# Calculated band gaps for crystals of two elements

Here are calculated values for 12 crystals of two elements, covering band gaps, obtained with PBEsol using GPAW 26.7.0. These calculations start from structures that had already been relaxed with r2SCAN+rVV10. The mean atomic mass given in the table is derived from the formula alone.

```
crystal            mean atomic mass (u)  band gap (eV)
CO2 (fluorite)                       15          0.000
CO2 (rutile)                         15          6.623
CO2 (Pa-3)                           15          6.900
WS2 (P6_3/mmc)                       83          0.990
SiTe2 (CdI2 type)                    94          0.000
GeTe2 (CdI2 type)                   109          0.000
PbO (P4/nmm)                        112          1.551
WSe2 (P6_3/mmc)                     114          0.982
MoTe2 (P6_3/mmc)                    117          0.744
PbS (rock salt)                     120          0.226
PbSe (rock salt)                    143          0.198
WTe2 (P6_3/mmc)                     146          0.857
```

The band gap decreases monotonically through WS2 0.990 eV, WSe2 0.982 eV, WTe2 0.857 eV, which differ only by one element moving down its group. There is no obvious connection between the band gap and the mean atomic mass across these crystals. For the 3 crystals that contain carbon, the mean band gap is 4.508 eV. The rest of the table averages 0.616 eV.

One thing to bear in mind is that PBEsol usually gives band gaps that are smaller than measured.